**Crystals that contain copper: phonon-limited resistivity at 300 K, product of resistivity and mean free path, minimum optical phonon frequency and electron–phonon coupling constant**

Here are 11 crystals that contain copper, each with its phonon-limited resistivity at 300 K, product of resistivity and mean free path, minimum optical phonon frequency and electron–phonon coupling constant. The numbers come from calculations with PBEsol, run in the unnamed plane-wave code.

| crystal | structure | resistivity from phonons at 300 K (μΩ cm) | resistivity × mean free path (×10⁻¹⁶ Ω m²) | min. optical phonon at Γ (cm⁻¹) | electron–phonon coupling λ |
|---|---|---|---|---|---|
| CuMo | P4/mmm | 10.19 | 5.9 | 166 | 0.518 |
| CoCuRhMo | I-4m2 | 26.73 | 9.1 | 155 | 0.468 |
| AlCuW | Imma | 28.69 | 21.6 | 109 | 0.258 |
| TiNbCu | P4/nmm | 23.92 | 8.0 | 104 | 0.587 |
| Al5Cu | C2/m | 5.70 | 6.5 | 102 | 0.472 |
| InCuAg2 | I-4m2 | 5.44 | 8.4 | 98 | 0.336 |
| TaCuIr2 | P4/mmm | 11.37 | 25.8 | 96 | 0.140 |
| AlCuAg2 | P3m1 | 6.61 | 10.0 | 60 | 0.289 |
| InCu4Sn | F-43m | 8.67 | 13.2 | 56 | 0.274 |
| Cu2Au | cubic Laves | 7.26 | 9.1 | 56 | 0.281 |
| Cu4AuSn | F-43m | 11.99 | 8.9 | 49 | 0.484 |

As a rule, the electron–phonon coupling constant is smaller where the product of resistivity and mean free path is larger. Compare CoCuRhMo with InCuAg2. The product of resistivity and mean free path is 9.1 ×10⁻¹⁶ Ω m² for CoCuRhMo and 8.4 ×10⁻¹⁶ Ω m² for InCuAg2. The electron–phonon coupling constant is 0.468 for CoCuRhMo and 0.336 for InCuAg2. So CoCuRhMo has the larger product of resistivity and mean free path but the larger electron–phonon coupling constant.